The density of states near the Fermi level and maximum atomic spin moment of crystals that contain gold

For 11 crystals that contain gold, the table gives the density of states near the Fermi level and maximum atomic spin moment. The values come from calculations with PBE, carried out in FLEUR.

| crystal | DOS within 0.2 eV of the Fermi level (states/eV per atom) | max. spin moment of an atom (μB) |
|---|---|---|
| CoAgAu2 (Pmm2) | 1.0 | 1.9 |
| CoCu2Au (F-43m) | 1.4 | 1.7 |
| Fe2CoAu (P4/mmm) | 1.0 | 2.7 |
| Fe2CoAu (Pmmm) | 0.7 | 2.7 |
| Mn2ZnAu (P4/mmm) | 0.6 | 3.6 |
| MnAu4 (I4/m) | 0.3 | 4.1 |
| FeNiAuPt (Pmmm) | 0.9 | 3.2 |
| VAu4 (I4/m) | 0.9 | 1.9 |
| Co2Au3 (R-3m) | 1.1 | 1.9 |
| Fe2NiAu (P2/m) | 0.9 | 2.8 |
| NiAu (P4/mmm) | 1.3 | 0.4 |

Where the maximum atomic spin moment is larger, the density of states near the Fermi level is usually lower. Compare Fe2CoAu (P4/mmm) with VAu4. The maximum atomic spin moment is 2.7 μB for Fe2CoAu (P4/mmm) and 1.9 μB for VAu4. The density of states near the Fermi level, however, is 1.0 states/eV per atom for Fe2CoAu (P4/mmm) and 0.9 states/eV per atom for VAu4, so it is higher for Fe2CoAu (P4/mmm).